# Point defects in crystals that contain oxygen: maximum gap near the Fermi level and maximum atomic spin moment

The following table gives maximum gap near the Fermi level and maximum atomic spin moment for 8 point defects in crystals that contain oxygen, as calculated by VASP at the r2SCAN level.

| crystal | crystal structure | defect | max. gap near the Fermi level (eV) | max. spin moment of an atom (μB) |
|---|---|---|---|---|
| Zn2Ni3O8 | P6_3mc | Ni-on-Zn antisite (6-fold site), cell of 26 atoms | 0.26 | 1.4 |
| LiNbO3 | R3c | Ir-doped, cell of 40 atoms | 1.47 | 1.1 |
| Zr3Hf3N4O6 | Cm | 16.7% V | 0.90 | 1.0 |
| Al2O3 | R-3c | Pt-doped, cell of 40 atoms | 2.56 | 0.6 |
| SiO2 | rutile | Au-doped, cell of 48 atoms | 3.59 | 0.5 |
| MgAl2O4 | spinel | P-doped, cell of 56 atoms | 3.33 | 0.3 |
| LuScSi2O7 | C2 | Lu interstitial, cell of 34 atoms | 3.88 | 0.3 |
| SiGeO4 | C2 | 12.5% Al | 4.36 | 0.2 |

A larger maximum gap near the Fermi level mostly goes with a smaller maximum atomic spin moment. One exception: maximum gap near the Fermi level is 1.47 eV for Ir-doped LiNbO3 and 0.90 eV for Zr3Hf3N4O6 with 16.7% V, while maximum atomic spin moment is 1.1 μB for Ir-doped LiNbO3 and 1.0 μB for Zr3Hf3N4O6 with 16.7% V, so the maximum atomic spin moment of Ir-doped LiNbO3 is larger despite its larger maximum gap near the Fermi level. Maximum gap near the Fermi level ranges from 0.26 eV for the Ni-on-Zn antisite in Zn2Ni3O8 to 4.36 eV for SiGeO4 with 12.5% Al.